Below are the product of resistivity and mean free path, maximum zone-centre phonon frequency without LO shift and Drude plasma energy of 7 crystals that contain magnesium. All values come from r2SCAN calculations run in the unnamed code.

| crystal | structure | resistivity × mean free path (×10⁻¹⁶ Ω m²) | max. phonon at Γ, no LO shift (cm⁻¹) | Drude plasma energy (eV) |
|---|---|---|---|---|
| MgAlSi | P4/nmm | 10.5 | 367.02 | 6.988 |
| MgRu | WC type | 7.7 | 325.97 | 5.575 |
| MgSc | CsCl type | 10.0 | 269.48 | 4.529 |
| MgZr3 | I4/mmm | 29.8 | 267.58 | 2.340 |
| LaMg2Ge2 | P-3m1 | 15.9 | 243.32 | 4.214 |
| YMg | CsCl type | 11.7 | 229.40 | 4.171 |
| LaMg | CsCl type | 15.9 | 200.77 | 3.594 |

For maximum zone-centre phonon frequency without LO shift, the range runs from 200.77 cm⁻¹ for LaMg up to 367.02 cm⁻¹ for MgAlSi. Where the Drude plasma energy is higher, the maximum zone-centre phonon frequency without LO shift is usually higher too. Against this trend, YMg has a higher Drude plasma energy than MgZr3 (4.171 eV and 2.340 eV), but its maximum zone-centre phonon frequency without LO shift of 229.40 cm⁻¹ is lower than the 267.58 cm⁻¹ of MgZr3.